# Calculated change in volume per atom and distance to the site's neighbours for point defects in crystals that contain tantalum

We report the change in volume per atom and distance to the site's neighbours of 12 point defects in crystals that contain tantalum. All values were computed with EAM in LAMMPS 22 Jul 2025.

```
crystal     crystal structure                                                            defect  change in volume (%)  mean distance to neighbours (Å)
TaNi3                    Pmmn                                        Ti-doped, cell of 32 atoms                   0.4                           2.5919
Ta2Co                  I4/mcm                   12.5% Fe, −1% biaxial strain in the (001) plane                   0.0                           2.5942
TaCo3Ni3Mo               Amm2                                        Ti-doped, cell of 32 atoms                   1.7                           2.6146
TaW3Mo2                    Cm                                                          16.7% Zr                   0.4                           2.7786
TaW                      Cmmm                                                          6.25% Mo                   0.0                           2.7929
TiTaMo6                P4/mmm                                        Pb-doped, cell of 32 atoms                   2.4                           2.8570
TiTaAl6                P4/mmm  W-doped, +1% biaxial strain in the (001) plane, cell of 32 atoms                  -0.1                           2.8816
TaMo5                    Cmmm                                                             5% Pb                   3.8                           2.8967
Ta15W                   Pm-3m                                        Zr-doped, cell of 32 atoms                   0.7                           2.9022
Ta2WMo2                  I4mm                                                            10% Pb                   3.0                           2.9030
TaAl3              Cu3Au type                                        Au-doped, cell of 32 atoms                   3.2                           2.9142
Ta2Al5Ag               P4/mmm                                        Pb-doped, cell of 32 atoms                   5.0                           3.0906
```

Among these crystals, the change in volume per atom is largest for Pb-doped Ta2Al5Ag (5.0 %). It is smallest for W-doped TiTaAl6 (-0.1 %). Crystals with a larger change in volume per atom tend to have a larger distance to the site's neighbours. The trend is not strict. An exception appears for Ti-doped TaCo3Ni3Mo and W-doped TiTaAl6. Their changes in volume per atom are 1.7 % and -0.1 %, so the change in volume per atom of Ti-doped TaCo3Ni3Mo is larger. Their distances to the site's neighbours are 2.6146 Å and 2.8816 Å, so the distance to the site's neighbours of Ti-doped TaCo3Ni3Mo is smaller.